The table holds calculated band gap and effective hole mass. It covers 9 crystals that contain arsenic. The calculations used MS2 in VASP 6.6.1. A relaxation with r2SCAN preceded these calculations. The mass column needs no calculation. The formula fixes it.

```
crystal       structure  band gap (eV)  hole mass (mₑ)  mean atomic mass (u)
Ag3AsS3             R3c           1.26             0.6                 70.67
Al4Sb2AsP            Cm           0.99             0.3                 57.17
Zn2SiGeAs4           Pc           0.92             0.2                 66.40
Rb2KAsF6          Fm-3m           4.77             2.1                 39.89
Ga2BAsP2          I-4m2           0.87             0.2                 47.85
AlGa2SbAs2           Cm           0.96             0.2                 73.01
AlGa2As2P            Cm           1.72             0.2                 57.87
K2As4S7            C2/c           2.06             1.7                 46.33
Al3Ga3Sb4As2         Cm           0.72             0.2                 77.25
```

The band gap is largest for Rb2KAsF6, 4.77 eV, and smallest for Al3Ga3Sb4As2, 0.72 eV. There is a positive tendency. Where the effective hole mass is larger, the band gap is mostly larger too. An exception: Al4Sb2AsP has a larger effective hole mass than AlGa2As2P (0.3 mₑ against 0.2 mₑ). Its band gap is smaller all the same (0.99 eV against 1.72 eV).